Crystals of the CsCl type: calculated elastic constant C44, transverse speed of sound and maximum zone-centre phonon frequency without LO shift

This table gives the elastic constant C44, transverse speed of sound and maximum zone-centre phonon frequency without LO shift for 10 crystals of the CsCl type. The values come from calculations with SevenNet-l3i5, done in SevenNet.

| crystal | C44 (GPa) | transverse speed of sound (km/s) | max. phonon at Γ, no LO shift (cm⁻¹) |
|---|---|---|---|
| AlCo | 115.9 | 3.8 | 298.5 |
| TiRu | 58.1 | 2.8 | 152.7 |
| VMn | 49.8 | 2.6 | 233.4 |
| ScRu | 31.4 | 2.4 | 174.4 |
| TiCu | 56.5 | 2.3 | 167.4 |
| FeCo | 91.7 | 2.1 | 175.3 |
| SrMg | 15.0 | 2.0 | 146.5 |
| SrTl | 11.3 | 1.1 | 69.7 |
| MgAu | 22.0 | 0.9 | 190.3 |
| TaNb | 3.3 | 0.9 | 165.6 |

Crystals with a higher elastic constant C44 mostly have a higher transverse speed of sound as well. There are exceptions. FeCo does not fit the pattern when set beside VMn. Its elastic constant C44 is higher (91.7 GPa against 49.8 GPa). Its transverse speed of sound is lower (2.1 km/s against 2.6 km/s).